## A table of band gap and electron affinity for films that contain germanium

For 11 films that contain germanium, the band gap and electron affinity were calculated with LDA using VASP, and the results are given below. Before these calculations, the structures were relaxed with a different method, PBEsol.

```
crystal          crystal structure              film  band gap (eV)  electron affinity (eV)
Ge2BiSbTe5(010)                 Cm             6.1 Å           0.69                    4.00
SiGe3(10-11)                  R-3m  10.3 Å, H-capped           0.83                    3.83
GeSe2(110)                   I-42d            10.2 Å           1.33                    4.89
CdGeAs2(110)                 I-42d             4.2 Å           0.92                    4.61
SiGeO4(001)                P-42_1m             5.6 Å           2.72                    5.63
SiGe2Sn(11-20)                 R3m   4.1 Å, H-capped           1.77                    3.32
Ge2SnSe3(010)                   Cm             4.0 Å           0.99                    4.11
Si2GeC(010)                     Cm             3.4 Å           0.83                    4.27
Si5Ge(100)                    Imm2   7.8 Å, H-capped           1.08                    3.73
Si2GeN4(010)                P2_1/m             7.4 Å           1.02                    5.10
SiGe(110)              zinc blende   7.9 Å, H-capped           1.15                    3.55
```

For these crystals, knowing the band gap says little about the electron affinity. Among these crystals, the electron affinity is largest for SiGeO4(001) (5.63 eV) and smallest for SiGe2Sn(11-20) (3.32 eV).